Density, volume per atom and net spin moment per atom of crystals of space group P4mm: calculated values

Using GPAW 26.7.0 and PBEsol, we determined the density, volume per atom and net spin moment per atom of 9 crystals of space group P4mm. The table summarizes these results.

| crystal | density (g/cm³) | volume per atom (Å³) | net moment per atom (μB) |
|---|---|---|---|
| CuPb2H4BrClO4 | 5.656 | 14.934 | 0.08 |
| Ce2AsICl2 | 6.163 | 24.831 | 0.30 |
| LaCeCo2Si2 | 6.826 | 18.369 | 0.23 |
| Mn3Al5Cu3Hg | 7.155 | 13.362 | 0.54 |
| AlFeCoNi | 7.282 | 11.428 | 1.10 |
| ZrMnCu2 | 7.809 | 14.526 | 0.80 |
| Mn3CoNiPt | 10.469 | 12.623 | 2.21 |
| ZnCrFeHg | 10.571 | 14.680 | 1.39 |
| Mn3Ir3Sn2 | 13.792 | 14.732 | 1.02 |

The density tended to rise with the net spin moment per atom. The tendency did not hold for Mn3CoNiPt compared with Mn3Ir3Sn2: with a larger net spin moment per atom (2.21 μB against 1.02 μB), Mn3CoNiPt had a lower density, 10.469 g/cm³ against 13.792 g/cm³. The density ranged from 5.656 g/cm³ for CuPb2H4BrClO4 to 13.792 g/cm³ for Mn3Ir3Sn2.